The minimum direct gap and effective electron mass of 6 sheets that contain molybdenum are listed below. They were computed with GPAW 26.7.0, using GLLB-SC. The crystal structures had been relaxed with PBE+D3(BJ) before these calculations.

| crystal | form | minimum direct gap (eV) | electron mass (mₑ) |
|---|---|---|---|
| MoSe2 | 2 layers | 1.955 | 0.697 |
| Mo2Se3S | single layer | 2.186 | 0.576 |
| MoTeSe | 3 layers | 1.508 | 0.575 |
| W2MoTeS5 | single layer | 2.368 | 0.455 |
| MoS2 | single layer | 2.423 | 0.453 |
| W2MoSe3S3 | single layer | 2.336 | 0.445 |

The minimum direct gap is largest for MoS2, with 2.423 eV. It is smallest for MoTeSe, with 1.508 eV. Crystals with a larger minimum direct gap mostly have a smaller effective electron mass. There are exceptions. Compare MoSe2 with MoTeSe. The minimum direct gap is larger for MoSe2 (1.955 eV) than for MoTeSe (1.508 eV). Still, the effective electron mass of MoSe2 is larger, at 0.697 mₑ against 0.575 mₑ.